### Selected crystals that contain zirconium and their calculated densities of states near the Fermi level

This table gives calculated values of the densities of states near the Fermi level for 9 crystals that contain zirconium. The calculations used WC and were carried out in FLEUR. Structural relaxation preceded these calculations and was performed with PBE. The mean atomic mass given in the table is not a result of the calculations. It follows directly from the chemical formula.

| crystal | DOS within 0.2 eV of the Fermi level (states/eV per atom) | mean atomic mass (u) |
|---|---|---|
| ZrTiC2 (Pmmn) | 0.15 | 40.8 |
| ZrTiN2 (Pmmn) | 0.39 | 41.8 |
| ZrAl2Sn (Pmm2) | 0.42 | 66.0 |
| Zr2Ti3N5 (C2/m) | 0.42 | 39.6 |
| ZrFePdSi2 (I-4m2) | 0.55 | 61.9 |
| ZrHfMo2Si4 (Pmm2) | 0.60 | 71.7 |
| Zr2InNi2 (P4/mbm) | 0.66 | 82.9 |
| ZrSb2 (Fddd) | 0.67 | 111.6 |
| LiZrNbAg (Pmm2) | 0.95 | 74.7 |

The density of states near the Fermi level ranges from 0.15 states/eV per atom for ZrTiC2 to 0.95 states/eV per atom for LiZrNbAg. In general, the density of states near the Fermi level tends to be higher where the mean atomic mass is higher. ZrTiN2 and Zr2Ti3N5 do not follow the tendency. The mean atomic mass is 41.8 u for ZrTiN2 and 39.6 u for Zr2Ti3N5, so higher for ZrTiN2, while the density of states near the Fermi level of ZrTiN2 (0.39 states/eV per atom) is lower than that of Zr2Ti3N5 (0.42 states/eV per atom). On average, the density of states near the Fermi level is 0.32 states/eV per atom for the 3 crystals that contain titanium and 0.64 states/eV per atom for the others.